For each of 13 films that contain ruthenium, the table records the work function and density of states near the Fermi level as calculated with PBEsol in CP2K. Before these calculations, the structures were relaxed with r2SCAN.

```
crystal           crystal structure    film  work function (eV)  DOS within 0.2 eV of the Fermi level (states/eV per atom)
RuB2(100)                      Pmmn  10.0 Å                5.12                                                       0.29
IrRuSi2(110)                 P4/mmm  14.8 Å                5.10                                                       0.45
PtRu(11-20)                 WC type   5.5 Å                5.09                                                       1.73
NiRu(110)                    P4/mmm  10.9 Å                5.08                                                       1.52
Al5CoRu4(110)                P4/mmm   8.3 Å                5.02                                                       0.97
Al4CoNiRu2(100)              I4/mmm   4.2 Å                5.01                                                       1.23
VRu(110)                  CsCl type   4.2 Å                4.90                                                       1.14
Al5Ni2PtRu2(110)             P4/mmm   6.4 Å                4.82                                                       0.50
Al3Ni2Ru(100)                  Cmmm   4.0 Å                4.76                                                       0.75
RuRe3(100)                     Imm2   6.8 Å                4.72                                                       0.69
V2RuMo(110)                 Heusler   4.2 Å                4.71                                                       1.05
NiRuSiGe(100)                  P2_1   4.6 Å                4.55                                                       0.65
HfRu(110)                 CsCl type  13.6 Å                4.40                                                       0.54
```

In this table the largest work function belongs to RuB2(100) (5.12 eV) and the smallest to HfRu(110) (4.40 eV). No consistent connection between the density of states near the Fermi level and the work function can be seen among these crystals.